For 8 elemental crystals, we calculated the volume per atom and density with PW91 in GPAW 26.7.0, and the results are listed in the table.

```
crystal       volume per atom (Å³)  density (g/cm³)
Ni (hcp)                     10.99             8.87
Nb (Pm-3m)                   19.78             7.80
Al (fcc)                     16.60             2.70
Zn (fcc)                     15.03             7.22
Pb (fcc)                     31.55            10.90
Sb (fcc)                     27.65             7.31
C (P6_3/mmc)                  5.69             3.50
Os (hcp)                     14.20            22.25
```

Of all the crystals listed, Pb has the largest volume per atom (31.55 Å³) and C the smallest (5.69 Å³). For this set of crystals, density and volume per atom appear to be unrelated. The density follows directly from two numbers: the mean atomic mass and the volume per atom. Their ratio, with mass in u and volume in Å³, times 1.6605 gives g/cm³. Take Zn and Sb. Their densities are close, 7.22 g/cm³ and 7.31 g/cm³, while their volumes per atom are clearly apart, 15.03 Å³ and 27.65 Å³.